Using r2SCAN in VASP, the Debye temperature and lattice parameter c were calculated for 7 crystals of space group C2, and the results are tabulated below.

| crystal | elastic Debye temperature (K) | c (Å) |
|---|---|---|
| Si2GeO6 | 474 | 5.500 |
| LaYSi2O7 | 462 | 4.734 |
| Ga2Cu2TeS3 | 325 | 5.516 |
| Al2Ag2SO3 | 324 | 5.557 |
| Cd2Ge2AsP3 | 322 | 5.836 |
| Mg2Ge2SbAs2P | 296 | 6.044 |
| In2Ag2Te3Se | 164 | 6.405 |

- The Debye temperature of Si2GeO6 is the highest in the table, at 474 K, and that of In2Ag2Te3Se the lowest, at 164 K.
- As a tendency, a larger lattice parameter c goes with a lower Debye temperature.
- For Si2GeO6 and LaYSi2O7 the order is different: Si2GeO6 has the larger lattice parameter c (5.500 Å versus 4.734 Å), while its Debye temperature (474 K) is higher than that of LaYSi2O7 (462 K).